Computed values of maximum zone-centre phonon frequency without LO shift, volume per atom and minimum optical phonon frequency for crystals of the Cu3Au type

Using PBEsol in VASP 6.6.1, the maximum zone-centre phonon frequency without LO shift, volume per atom and minimum optical phonon frequency were calculated for 13 crystals of the Cu3Au type, and these values make up the table below. Unlike the other columns, the mean atomic mass was not calculated but taken from the formula of each crystal.

```
crystal  max. phonon at Γ, no LO shift (cm⁻¹)  mean atomic mass (u)  volume per atom (Å³)  min. optical phonon at Γ (cm⁻¹)
PdIr3                                     216                170.77                14.172                           111.67
CuAu3                                     167                163.61                15.677                            87.23
Hf3Ag                                     161                160.84                19.860                            86.08
TiIr3                                     217                156.13                14.095                           133.39
GdSn3                                     139                128.34                25.069                            72.80
EuSn3                                     136                127.02                25.572                            55.75
NaSn3                                     173                 94.78                25.590                            57.20
CuMo3                                     257                 87.85                14.312                           194.83
Zn3In                                     161                 77.74                16.896                            52.30
ZrGa3                                     228                 75.10                16.801                           117.91
ZrZn3                                     224                 71.84                16.087                           114.68
FeCu3                                     254                 61.62                11.497                           160.19
AlNi3                                     343                 50.77                10.893                           212.21
```

The volume per atom ranges from 10.893 Å³ for AlNi3, which has the smallest volume per atom, up to 25.590 Å³ for NaSn3, which has the largest volume per atom. In most cases, the crystals with a larger volume per atom are the ones whose minimum optical phonon frequency is lower, so the two properties tend to change in opposite directions.

Not all crystals fit this pattern, as the case of GdSn3 and Zn3In shows: the volume per atom of GdSn3 is larger (25.069 Å³ against 16.896 Å³), while its minimum optical phonon frequency is higher (72.80 cm⁻¹ against 52.30 cm⁻¹). With a volume per atom of 14.172 Å³, PdIr3 is very close to CuMo3 at 14.312 Å³, yet the minimum optical phonon frequency of PdIr3 is 111.67 cm⁻¹ compared with 194.83 cm⁻¹ for CuMo3.